**Crystals of space group Cmc2_1 that contain phosphorus: Debye temperature and volume per atom**

Each row of the table is one of 8 crystals of space group Cmc2_1 that contain phosphorus. The columns give the Debye temperature and volume per atom from PBEsol calculations. The unnamed code was used for all of them.

| crystal | elastic Debye temperature (K) | volume per atom (Å³) |
|---|---|---|
| B3P2N | 1221.09 | 9.4 |
| MoP2 | 639.86 | 14.4 |
| Al3P2N | 603.01 | 16.3 |
| Ga2BP3 | 548.09 | 16.8 |
| Ga3P2N | 474.12 | 16.7 |
| Al3As2P | 412.54 | 22.0 |
| Sr2ZnAsP | 291.36 | 25.3 |
| In3As2P | 249.15 | 27.2 |

The largest volume per atom in the table is that of In3As2P. The smallest is that of B3P2N. A higher Debye temperature usually means a smaller volume per atom in this table. The link is a tendency, not an exact one. Compare Ga2BP3 with Ga3P2N. The Debye temperature of Ga2BP3 is higher, 548.09 K against 474.12 K. But the volume per atom of Ga2BP3 is larger, 16.8 Å³ against 16.7 Å³. Down one group, in the series B3P2N 9.4 Å³, Al3P2N 16.3 Å³, Ga3P2N 16.7 Å³, the volume per atom increases steadily.